This table contains calculated mean nearest-neighbour distance, minimum optical phonon frequency and Fermi velocity for 8 crystals that contain titanium. Method: r2SCAN. Code: unnamed code.

<table>
<tr><th>crystal</th><th>mean nearest-neighbour distance (Å)</th><th>min. optical phonon at Γ (cm⁻¹)</th><th>mean Fermi velocity (×10⁵ m/s)</th></tr>
<tr><td>ZrTiNi2 (Heusler)</td><td>2.6824</td><td>-35.9</td><td>3.316</td></tr>
<tr><td>Ti2AlRu (P4/mmm)</td><td>2.6779</td><td>171.5</td><td>2.401</td></tr>
<tr><td>TiRh3 (Cu3Au type)</td><td>2.7014</td><td>169.1</td><td>4.423</td></tr>
<tr><td>TiCo2Ge (Heusler)</td><td>2.5131</td><td>219.2</td><td>4.288</td></tr>
<tr><td>TiMoC (P3m1)</td><td>2.1153</td><td>175.0</td><td>2.019</td></tr>
<tr><td>TiSe (WC type)</td><td>2.5981</td><td>254.8</td><td>2.402</td></tr>
<tr><td>TiVC2 (P-6m2)</td><td>2.0350</td><td>324.1</td><td>4.415</td></tr>
<tr><td>TiAlWMo (F-43m)</td><td>2.7227</td><td>132.6</td><td>2.592</td></tr>
</table>

The mean nearest-neighbour distance ranges from 2.0350 Å for TiVC2 to 2.7227 Å for TiAlWMo. Crystals with a higher minimum optical phonon frequency tend to have a smaller mean nearest-neighbour distance. An exception is TiSe: its minimum optical phonon frequency is higher than that of TiMoC (254.8 cm⁻¹ against 175.0 cm⁻¹), yet its mean nearest-neighbour distance is larger (2.5981 Å against 2.1153 Å). In the table of phonon frequencies, negative values denote imaginary frequencies. An imaginary frequency indicates that the structure is not stable in this form.